Here are the calculated shear modulus, mean nearest-neighbour distance and Poisson's ratio of 12 crystals of three elements. Method: PET-OMAD-S, run in UPET.

```
crystal           shear modulus (GPa)  mean nearest-neighbour distance (Å)  Poisson's ratio
WMoC (I-4m2)                    136.5                               2.0647             0.29
Sc5AlN6 (P-6m2)                  77.5                               2.0995             0.30
HfNbC2 (P4/nmm)                 161.6                               2.2303             0.24
ScZr3N4 (Pm-3m)                 155.2                               2.2635             0.23
LaSc3N4 (Cmmm)                  100.5                               2.2885             0.25
ZrNbSi2 (Pmmm)                   51.8                               2.6546             0.34
Ge2TeSe (Pm)                     24.1                               2.6642             0.26
GaPt6Sb (P4/mmm)                 54.4                               2.7611             0.38
Na2LiSb (P6_3mc)                  5.9                               2.9109             0.36
Pb4TeS3 (Pm-3m)                  23.8                               3.0380             0.30
Y3ZnAg2 (P-3m1)                  27.9                               3.0553             0.32
Ba3MgS4 (Pm-3m)                  26.8                               3.0817             0.27
```

Across the table, the shear modulus ranges from 5.9 GPa for Na2LiSb to 161.6 GPa for HfNbC2. A higher shear modulus tends to go with a smaller mean nearest-neighbour distance. Compare Ba3MgS4 and Na2LiSb. Ba3MgS4 has a higher shear modulus (26.8 GPa, against 5.9 GPa for Na2LiSb), but a larger mean nearest-neighbour distance (3.0817 Å, against 2.9109 Å). A further case is HfNbC2 against WMoC. With 161.6 GPa, HfNbC2's shear modulus is higher than the 136.5 GPa of WMoC. Even so, HfNbC2's mean nearest-neighbour distance of 2.2303 Å is larger than the 2.0647 Å of WMoC. Of the crystals, 3 contain nitrogen. Their mean shear modulus is 111.1 GPa, against 57.0 GPa for the others.